The table lists the Poisson's ratio, band gap and transverse speed of sound of 9 crystals that contain oxygen, calculated with PBEsol in VASP.

```
crystal            Poisson's ratio  band gap (eV)  transverse speed of sound (km/s)
Si3SnO8 (Cmmm)              0.2438           3.32                              5.59
Gd2O3 (P-4m2)               0.3197           1.20                              2.46
FeO (I4/mmm)                0.3982           0.00                              2.50
BaCd3O4 (Pm-3m)             0.3445           0.00                              2.29
BeMoO4 (F-43m)              0.3550           4.01                              3.39
K2TiO3 (Immm)               0.2149           0.86                              3.75
Ba2TiNbO6 (Fm-3m)           0.2516           0.00                              4.06
Y4HfTi3O14 (R-3m)           0.2733           2.96                              4.25
Ca2TiSnO6 (R3)              0.3130           3.17                              3.63
```

Of all entries, Si3SnO8 gave the highest transverse speed of sound (5.59 km/s) and BaCd3O4 the lowest (2.29 km/s). In general, the Poisson's ratio was lower where the transverse speed of sound was higher.

An exception appeared between FeO and BaCd3O4. The transverse speed of sound was 2.50 km/s for FeO and 2.29 km/s for BaCd3O4, but the Poisson's ratio was 0.3982 and 0.3445, so the Poisson's ratio of FeO was higher. With an almost equal transverse speed of sound, at 2.46 km/s and 2.50 km/s, Gd2O3 and FeO still differed in the Poisson's ratio, at 0.3197 and 0.3982.